**Band gaps calculated for crystals of two elements**

I calculated the band gaps of 13 crystals of two elements with r2SCAN+D3(BJ), using GPAW, and collected the results in the following table. For the geometry, structures that had previously been relaxed with r2SCAN were used. The column with the mean atomic mass was added from the formulas and was not an output of the calculations.

| crystal | structure | band gap (eV) | mean atomic mass (u) |
|---|---|---|---|
| Al2O3 | R-3c | 7.21 | 20.39 |
| Rb2S | antifluorite | 2.36 | 67.67 |
| Mg2Si | antifluorite | 0.45 | 25.56 |
| BaAs | P-6m2 | 0.52 | 106.13 |
| K3Sb | Fm-3m | 1.33 | 59.76 |
| BaAu5 | P6/mmm | 0.00 | 187.03 |
| GeSn | zinc blende | 0.00 | 95.67 |
| Ga2Te5 | I4/m | 1.30 | 111.06 |
| Ge3Sn5 | Cm | 0.00 | 101.43 |
| Ge3Sn | P-6m2 | 0.00 | 84.15 |
| LaTe | CsCl type | 0.00 | 133.25 |
| Li2S3 | Cmc2_1 | 1.79 | 22.01 |
| In2Pb | antifluorite | 0.00 | 145.61 |

Crystals with a larger band gap tended to have a lower mean atomic mass. Ga2Te5 and Ge3Sn went against this. With 1.30 eV, Ga2Te5 had a larger band gap than Ge3Sn, which had 0.00 eV. Even so, the mean atomic mass of Ga2Te5, 111.06 u, was higher than that of Ge3Sn, 84.15 u.